## Single layers that contain oxygen: band gap and mean nearest-neighbour distance

The band gap and mean nearest-neighbour distance of 10 single layers that contain oxygen are given in the table below. None of these values is measured: each was calculated with PBEsol in CP2K.

| crystal | band gap (eV) | mean nearest-neighbour distance (Å) |
|---|---|---|
| BaSnO2 | 0.305 | 2.3731 |
| SrSnO2 | 0.769 | 2.3376 |
| TiBrO | 0.000 | 2.1908 |
| GeSnO2 | 2.316 | 2.1547 |
| MnBrO | 0.000 | 2.1365 |
| Ta2NiO5 | 0.689 | 1.9079 |
| WTeO6 | 0.000 | 1.8575 |
| ReWO6 | 0.000 | 1.7948 |
| CrWO6 | 0.825 | 1.7113 |
| CrMoO6 | 1.140 | 1.7046 |

For the 3 crystals that contain tin, the average band gap comes to 1.130 eV, against 0.379 eV for the remaining crystals. Knowing the band gap of a crystal in this table does not say much about its mean nearest-neighbour distance.